## Calculated substitution energy and change in volume per atom, point defects in crystals that contain carbon

This data set holds 12 point defects in crystals that contain carbon with their substitution energy and change in volume per atom, all calculated with MACE-MPA-0 using MACE.

```
crystal    crystal structure                      defect  substitution energy (eV)  change in volume (%)
HfTi2CN2               P-3m1  Mo-doped, cell of 24 atoms                       2.0                  0.23
TaC                NiAs type  Zr-doped, cell of 36 atoms                       0.2                  1.02
SnC                     P3m1   B-doped, cell of 24 atoms                      -1.2                 -0.28
Hf4C3N                 Pm-3m   P-doped, cell of 32 atoms                       1.2                  2.24
HfNb3C2N2              P-6m2   B-doped, cell of 32 atoms                       1.3                  0.78
MoSi3C4                 P3m1   B-doped, cell of 32 atoms                       2.0                  1.13
Zr2CS               P6_3/mmc   B-doped, cell of 32 atoms                       0.3                  0.67
SiSnC2                  P3m1   P-doped, cell of 36 atoms                       1.4                 -0.03
Zr2CN                  P-3m1   P-doped, cell of 36 atoms                       0.2                  1.84
Si5SnC6                 P31m  Al-doped, cell of 36 atoms                       0.1                  0.90
ThNi2B2C              I4/mmm  Cu-doped, cell of 30 atoms                       0.6                  0.51
Nb2C               CdI2 type   P-doped, cell of 27 atoms                       0.9                  2.39
```

The 3 crystals that contain hafnium averaged 1.5 eV in substitution energy, while all other crystals averaged 0.5 eV. No clear connection between the substitution energy and the change in volume per atom appeared in these data.

Each defect was neutral, and its energy was referenced to the pure elements with which atoms were exchanged.